**Table of band gap, mean nearest-neighbour distance and density: crystals of space group R-3m**

This table holds band gap, mean nearest-neighbour distance and density of 6 crystals of space group R-3m, all worked out by calculation in VASP with SOGGA.

| crystal | band gap (eV) | mean nearest-neighbour distance (Å) | density (g/cm³) |
|---|---|---|---|
| MgCN2 | 3.61 | 1.4706 | 2.478 |
| B | 1.21 | 1.7212 | 2.518 |
| Al4C3 | 1.15 | 1.9639 | 2.984 |
| CaHfN2 | 0.37 | 2.2768 | 8.086 |
| CaZrN2 | 0.32 | 2.2974 | 5.107 |
| V2Ir3Ru3 | 0.00 | 2.6607 | 15.266 |

- Of the crystals listed, V2Ir3Ru3 has the highest density (15.266 g/cm³). The lowest belongs to MgCN2 (2.478 g/cm³).
- The mean nearest-neighbour distance and the density broadly rise together in this table.
- CaZrN2 goes against this. Its mean nearest-neighbour distance is larger than that of CaHfN2 (2.2974 Å against 2.2768 Å), yet its density is lower (5.107 g/cm³ against 8.086 g/cm³).